### Calculated density, bulk modulus and elastic constant C11 of crystals of space group P3m1

Here we list 17 crystals of space group P3m1 together with their density, bulk modulus and elastic constant C11. The values are results of MACE-MPA-0 calculations that we run in MACE.

| crystal | density (g/cm³) | bulk modulus (GPa) | C11 (GPa) |
|---|---|---|---|
| CaZnTeSe | 3.90 | 34.70 | 46.7 |
| MgZn2CdTe4 | 4.93 | 39.79 | 61.6 |
| Ta2NbVC2 | 11.05 | 260.12 | 451.3 |
| Hg3TeSeS | 7.31 | 38.95 | 61.2 |
| Mg6TeSe3S2 | 2.95 | 46.89 | 70.9 |
| Ge3Sn7Pb2 | 6.02 | 34.07 | 48.7 |
| YAlAsN | 4.11 | 80.05 | 136.1 |
| ZnBeTe2 | 5.20 | 54.52 | 92.1 |
| HfTi3Al2C2 | 5.69 | 134.46 | 256.1 |
| Zn3HgTe2S2 | 5.63 | 40.90 | 53.8 |
| AlIn2P2N | 4.43 | 81.50 | 140.4 |
| Al3GaIn4P8 | 3.78 | 78.33 | 131.5 |
| InCuAg2 | 8.96 | 73.58 | 87.2 |
| NiIrRu2 | 14.06 | 288.99 | 560.7 |
| Ta2Mo2CN3 | 11.75 | 355.15 | 550.8 |
| CoNiRu | 9.93 | 228.06 | 435.1 |
| GaIn5SbAs5 | 5.31 | 50.71 | 85.5 |

Of all crystals in the table, NiIrRu2 has the highest elastic constant C11 (560.7 GPa) and CaZnTeSe the lowest (46.7 GPa). The table shows a tendency for bulk modulus and elastic constant C11 to rise together.

One departure is seen for CaZnTeSe, whose bulk modulus of 34.70 GPa is higher than the 34.07 GPa of Ge3Sn7Pb2, while its elastic constant C11 of 46.7 GPa is lower than the 48.7 GPa of Ge3Sn7Pb2. Averaging the elastic constant C11 gives 419.4 GPa over the 3 crystals that contain carbon and 143.7 GPa over the others.